Below are the volume per atom and minimum optical phonon frequency of 10 crystals that contain oxygen. All values were calculated with PBE in GPAW.

```
crystal    structure  volume per atom (Å³)  min. optical phonon at Γ (cm⁻¹)
LiAlO2          R-3m                  8.38                           242.91
Si2N2O        Cmc2_1                 12.28                           178.11
ZnSnO3           R-3                 11.83                           105.99
AlFeBi2O6         R3                 12.33                            78.80
SnSiO4        C222_1                 17.41                            58.18
PbCO3            R3m                 13.91                            55.20
CsClO4         F-43m                 22.15                            12.12
SrAgOF        P4/nmm                 15.93                          −169.96
Ti2SnPbO6     P4/mmm                 12.40                          −188.22
TiPbTeO2      P4/mmm                 18.92                          −442.39
```

As a tendency, crystals with a larger volume per atom showed a lower minimum optical phonon frequency. One exception was SnSiO4: its volume per atom was larger than that of Ti2SnPbO6 (17.41 Å³ against 12.40 Å³), yet its minimum optical phonon frequency was higher (58.18 cm⁻¹ against −188.22 cm⁻¹). With almost equal volume per atom (12.28 Å³ for Si2N2O, 12.40 Å³ for Ti2SnPbO6), the two differed clearly in minimum optical phonon frequency, at 178.11 cm⁻¹ and −188.22 cm⁻¹.

Where the table showed a negative phonon frequency, this stood for an imaginary frequency, and the structure was therefore not stable in this form.